Surface energy, mean nearest-neighbour distance and ionisation energy of films with (11-20) faces that contain phosphorus

Below you'll find surface energy, mean nearest-neighbour distance and ionisation energy for 8 films with (11-20) faces that contain phosphorus. These are calculated values. I used Quantum ESPRESSO with PBE.

```
crystal            crystal structure   film  surface energy (J/m²)  mean nearest-neighbour distance (Å)  ionisation energy (eV)
Ca2PI(11-20)                    R-3m  8.6 Å                    0.7                                 2.88                     3.9
CaGa2P2(11-20)              P6_3/mmc  7.7 Å                    0.8                                 2.43                     3.7
Ga2AsP(11-20)                   P3m1  5.9 Å                    0.6                                 2.39                     5.4
BP(11-20)                   wurtzite  4.8 Å                    1.7                                 1.90                     5.8
Al5As4P(11-20)                   R3m  6.0 Å                    0.8                                 2.43                     5.4
GaInAsP(11-20)                  P3m1  6.2 Å                    0.5                                 2.44                     5.4
Ga4InAs2P3(11-20)                R3m  4.0 Å                    0.4                                 2.37                     5.4
AlIn2AsP2(11-20)                P3m1  6.2 Å                    0.7                                 2.47                     5.3
```

Of all these crystals, BP(11-20) has the highest ionisation energy and CaGa2P2(11-20) the lowest. The values are 5.8 eV and 3.7 eV. Crystals with a larger mean nearest-neighbour distance mostly have a lower ionisation energy. It's a tendency, not a rule. Compare AlIn2AsP2(11-20) with CaGa2P2(11-20). AlIn2AsP2(11-20) has a larger mean nearest-neighbour distance (2.47 Å against 2.43 Å). Its ionisation energy, though, is higher: 5.3 eV against 3.7 eV. Compare CaGa2P2(11-20) and GaInAsP(11-20). Their mean nearest-neighbour distances are close, 2.43 Å and 2.44 Å. Their ionisation energies, 3.7 eV and 5.4 eV, are clearly apart. The 5 crystals that contain arsenic have a mean ionisation energy of 5.4 eV. The others average 4.5 eV.